Maximum zone-centre phonon frequency without LO shift, mean nearest-neighbour distance and minimum optical phonon frequency computed for crystals of space group I4/m

The table below gives the maximum zone-centre phonon frequency without LO shift, mean nearest-neighbour distance and minimum optical phonon frequency of 10 crystals of space group I4/m. All values come from MACE-MPA-0 calculations carried out in MACE.

\begin{tabular}{lrrr}
\hline
crystal & max. phonon at Γ, no LO shift (cm⁻¹) & mean nearest-neighbour distance (Å) & min. optical phonon at Γ (cm⁻¹) \\
\hline
HfGe2SnO6 & 780.9 & 2.137 & -244.4 \\
Sr2TiSnO6 & 742.8 & 2.115 & -43.6 \\
Sr2HfRuO6 & 729.5 & 2.146 & -36.0 \\
Sr2ZrSnO6 & 727.4 & 2.194 & -80.5 \\
TiAlBi2O6 & 614.2 & 2.048 & -59.5 \\
Ca4ZnO5 & 420.4 & 2.305 & -131.3 \\
Ba4MgO5 & 344.0 & 2.462 & -234.3 \\
Ba4CdO5 & 317.0 & 2.582 & -128.3 \\
Ni4Re & 263.4 & 2.514 & 165.1 \\
Mg4ZnSe5 & 213.9 & 2.726 & -28.1 \\
\hline
\end{tabular}

The mean nearest-neighbour distance spans a range from 2.048 Å for TiAlBi2O6 to 2.726 Å for Mg4ZnSe5. A higher maximum zone-centre phonon frequency without LO shift tends to go with a smaller mean nearest-neighbour distance in this table. One exception concerns HfGe2SnO6 and TiAlBi2O6: HfGe2SnO6 has the higher maximum zone-centre phonon frequency without LO shift, 780.9 cm⁻¹ compared with 614.2 cm⁻¹, but its mean nearest-neighbour distance, 2.137 Å, is larger than the 2.048 Å of TiAlBi2O6. In the table, a negative frequency denotes an imaginary one, and an imaginary frequency indicates that the structure is not stable in this form.